### Results: density, minimum direct gap and lattice parameter a of crystals of space group R-3m that contain chlorine

Calculated values of density, minimum direct gap and lattice parameter a are given for 8 crystals of space group R-3m that contain chlorine. All calculations were carried out in SIESTA 5.4.2 at the vdW-DF-C09 level.

\begin{tabular}{lrrr}
\hline
crystal & density (g/cm³) & minimum direct gap (eV) & a (Å) \\
\hline
Tl2BrCl & 6.434 & 2.114 & 4.58 \\
HgCl2 & 6.101 & 2.423 & 3.88 \\
ZrNCl & 4.568 & 2.079 & 3.60 \\
CdCl2 & 4.240 & 3.623 & 3.82 \\
BaSrCl2F2 & 3.868 & 3.772 & 4.23 \\
ZnCl2 & 3.682 & 4.487 & 3.53 \\
GaCl & 3.560 & 2.059 & 3.90 \\
CaCl2 & 2.348 & 5.520 & 4.10 \\
\hline
\end{tabular}

Within this set, the lattice parameter a cannot be inferred from the density in any clear way. A steady increase of the lattice parameter a is observed on going down the group in ZnCl2 3.53 Å, CdCl2 3.82 Å, HgCl2 3.88 Å.